# Computed mean nearest-neighbour distance, Debye temperature and elastic constant C33 of crystals of four elements

Below are 14 crystals of four elements. Their mean nearest-neighbour distance, Debye temperature and elastic constant C33 come from SevenNet-l3i5 calculations carried out in SevenNet.

\begin{tabular}{lrrrr}
\hline
crystal & structure & mean nearest-neighbour distance (Å) & elastic Debye temperature (K) & C33 (GPa) \\
\hline
ZnCd2HgTe4 & P3m1 & 2.8047 & 148.7 & 66.2 \\
CdFeIrPb & P4mm & 2.7883 & 148.2 & 136.3 \\
Zn6Te4SeS & P3 & 2.5183 & 211.7 & 96.1 \\
MgScInC & P-6m2 & 2.5071 & 304.1 & 83.8 \\
Gd8SeS3O8 & P-3m1 & 2.4325 & 336.9 & 164.7 \\
Al2GaIn2P5 & R3m & 2.4108 & 364.8 & 138.1 \\
BaTaAsO2 & P4/mmm & 2.3731 & 367.4 & 247.4 \\
Ba2HfNbO6 & P4/mmm & 2.2558 & 453.2 & 285.6 \\
Ba2MnCdO4 & P4/mmm & 2.2452 & 297.0 & 112.1 \\
Ta2NbCN2 & P3m1 & 2.2421 & 535.9 & 716.7 \\
HfMoCN & P4/mmm & 2.2024 & 463.6 & 582.6 \\
TiNb2CN2 & P3m1 & 2.1782 & 618.7 & 396.1 \\
Ga2InBiO6 & P-3m1 & 2.0341 & 397.5 & 228.2 \\
CaSc2TiO6 & R3 & 2.0328 & 612.5 & 224.0 \\
\hline
\end{tabular}

The highest elastic constant C33 belongs to Ta2NbCN2, at 716.7 GPa. The lowest belongs to ZnCd2HgTe4, at 66.2 GPa. A higher elastic constant C33 tends to go with a higher Debye temperature in this table. CdFeIrPb and MgScInC go against this tendency: CdFeIrPb has the higher elastic constant C33 (136.3 GPa against 83.8 GPa), yet its Debye temperature, 148.2 K, is lower than that of MgScInC, 304.1 K. Another exception is Ba2HfNbO6 compared with CaSc2TiO6. Although Ba2HfNbO6 has the higher elastic constant C33, 285.6 GPa against 224.0 GPa for CaSc2TiO6, it has a lower Debye temperature: 453.2 K against 612.5 K. Of the crystals listed, 3 contain nitrogen. Their mean elastic constant C33 is 565.1 GPa, compared with 162.0 GPa for the others.